Calculated ionisation energy and minimum direct gap of films that contain sulfur

The table below gathers 9 films that contain sulfur and gives their ionisation energy and minimum direct gap, all calculated with LDA in GPAW 26.7.0. The geometry of each crystal came from an earlier relaxation with PBE, a method other than the one used for the values here.

```
crystal,crystal structure,film,ionisation energy (eV),minimum direct gap (eV)
ScInS3(010),Cm,3.8 Å,6.43,1.981
Ca2Zn2SeS3(11-20),P3m1,10.4 Å,5.27,2.098
Si5S8O2(110),–,"10 Å, O at the surface",7.39,3.048
Zn3TeS2(10-10),–,"10 Å, Te at the surface",4.67,0.686
MgCdSeS(11-20),P3m1,8.4 Å,6.28,1.958
AlInS3(10-10),R-3,5.5 Å,6.55,1.605
Cd2SeS(11-20),R-3m,4.0 Å,5.59,0.972
GeSnTeS(11-20),R3m,4.2 Å,5.06,1.365
ZnS(10-10),P6_3mc,7.8 Å,5.26,0.677
```

In most cases, the crystals with the higher ionisation energy are also the ones with the larger minimum direct gap. AlInS3(10-10) and Ca2Zn2SeS3(11-20) go against the tendency: AlInS3(10-10) has the higher ionisation energy of the two (6.55 eV against 5.27 eV), while its minimum direct gap is smaller (1.605 eV against 2.098 eV). A mean minimum direct gap of 1.154 eV for the 3 crystals that contain zinc stands against 1.821 eV for all the others.